**Computed mean nearest-neighbour distance, band gap and density of states near the Fermi level of crystals that contain chlorine**

This table gives calculated values of the mean nearest-neighbour distance, band gap and density of states near the Fermi level for 16 crystals that contain chlorine. All values come from PBEsol calculations run in SIESTA.

```
crystal,mean nearest-neighbour distance (Å),band gap (eV),DOS within 0.2 eV of the Fermi level (states/eV per atom)
Ti2NClF2 (Pmmm),2.07,0.00,0.422
ZrClF (P6_3/mmc),2.22,0.00,0.967
InH2Cl (P6/mmm),2.24,0.00,0.142
Ca2CoCl2O2 (I4/mmm),2.28,0.00,0.532
Ca2CuCl2O2 (I4/mmm),2.31,0.00,0.131
Y2Ni3PCl (R3m),2.37,0.00,0.458
Cu2Cl3 (R-3c),2.41,0.00,1.156
BaHfCCl (R3m),2.51,0.00,0.336
Ag2Cl3 (R-3c),2.61,0.00,1.099
Au2Cl3 (R-3c),2.62,0.00,0.927
LuScPCl (R3m),2.62,0.00,0.396
Rb2NbCl6 (Fm-3m),2.64,0.00,0.818
AuCl (rock salt),2.73,0.00,0.254
Na3SbAs2Cl2 (Fmm2),2.78,0.00,0.406
Ga2SbCl (R-3m),2.85,0.00,0.464
Cs2TiPCl (P-6m2),2.99,0.00,0.555
```

No clear connection between the density of states near the Fermi level and the mean nearest-neighbour distance can be seen in this table. Of all crystals in the table, Cs2TiPCl has the largest mean nearest-neighbour distance (2.99 Å), and Ti2NClF2 has the smallest mean nearest-neighbour distance (2.07 Å).